### Summary of maximum gap near the Fermi level and substitution energy across arsenic-doped crystals that contain silicon

Below are maximum gap near the Fermi level and substitution energy of 18 arsenic-doped crystals that contain silicon. All values come from PBE calculations run in VASP 6.6.1.

| crystal | crystal structure | defect | max. gap near the Fermi level (eV) | substitution energy (eV) |
|---|---|---|---|---|
| HfSiO4 | I4_1/amd | As-doped, cell of 36 atoms | 1.988 | 9.48 |
| Si2N2O | Cmc2_1 | As-doped, cell of 30 atoms | 2.829 | 6.74 |
| SiO2 | P1 | As-doped, cell of 24 atoms | 2.462 | 6.27 |
| SiC | R-3m | As-doped, cell of 28 atoms | 0.311 | 1.86 |
| RuSi | P2_13 | As-doped, cell of 32 atoms | 0.264 | 1.36 |
| Ti2Pt2SiGe | P-4m2 | As-doped, cell of 24 atoms | 0.855 | 0.77 |
| Si9Ge | R3m | As-doped, cell of 30 atoms | 0.481 | 0.56 |
| Si7Ge3 | R3m | As-doped, cell of 30 atoms | 0.419 | 0.55 |
| Si4Ge | R-3m | As-doped, cell of 30 atoms | 0.532 | 0.55 |
| Si14GeSn | P-42m | As-doped, cell of 32 atoms | 0.298 | 0.52 |
| Si3Ge | P3m1 | As-doped, −1.5% biaxial strain in the (0001) plane, cell of 36 atoms | 0.251 | 0.51 |
| Si2Ge | Cm | As-doped, cell of 36 atoms | 0.268 | 0.50 |
| VCoSi | half-Heusler | As-doped, cell of 24 atoms | 0.637 | 0.48 |
| Si | diamond | As-doped, cell of 32 atoms | 0.493 | 0.48 |
| SiGe | Pmma | As-doped, cell of 32 atoms | 0.349 | 0.47 |
| Si5Ge | C2/m | As-doped, cell of 24 atoms | 0.353 | 0.36 |
| SiP | – | As-doped, sheet, cell of 36 atoms | 1.851 | 0.19 |
| BaSi2 | Pnma | As-doped, cell of 24 atoms | 0.763 | −0.20 |

As-doped HfSiO4 has the highest substitution energy (9.48 eV), As-doped BaSi2 the lowest (−0.20 eV). The substitution energy and the maximum gap near the Fermi level show no clear relation in this table. Crystals that contain oxygen, 3 in all, show a mean substitution energy of 7.50 eV. For the others the mean is 0.60 eV. Defect energies are for neutral defects, with atoms exchanged with the pure elements.